## Calculated minimum direct gap and formation energy of crystals of space group Cm

Values of minimum direct gap and formation energy are given for 15 crystals of space group Cm. They were obtained from r2SCAN calculations run in GPAW. The column of mean atomic mass is obtained directly from the composition. These results do not establish that every crystal listed can be made. Some of the crystals exist only on paper.

```
crystal      mean atomic mass (u)  minimum direct gap (eV)  formation energy (eV/atom)
Al5In2As6P                  60.36                      1.7                      −0.568
Si4SnC5                     29.11                      1.7                      −0.062
Bi3SbTe5Se                 146.57                      0.7                      −0.248
Al2In3As3P2                 68.51                      1.3                      −0.497
ZnSiO3                      28.29                      1.4                      −2.141
Cd4Te3Se                   113.93                      0.9                      −0.598
ScAl3N4                     22.74                      4.3                      −1.610
AlGa2BSb4                   83.03                      0.3                      −0.018
AlB3P2N2                    18.67                      1.1                      −0.498
LaY5Al2O12                  41.47                      5.2                      −3.717
CaMg2CdTe4                  88.94                      2.3                      −1.051
W3MoO12                     52.47                      1.5                      −2.259
Al8In2Sb5P5                 60.46                      0.8                      −0.407
MgSnS3                      47.84                      1.4                      −0.853
AlIn5As6                    87.55                      0.4                      −0.429
```

The table shows a broad inverse relation between minimum direct gap and formation energy: a larger minimum direct gap usually accompanies a lower formation energy. Counter to this, Si4SnC5 combines a larger minimum direct gap than Cd4Te3Se (1.7 eV against 0.9 eV) with a higher formation energy (−0.062 eV/atom against −0.598 eV/atom). The formation energy ranges from −3.717 eV/atom for LaY5Al2O12 to −0.018 eV/atom for AlGa2BSb4.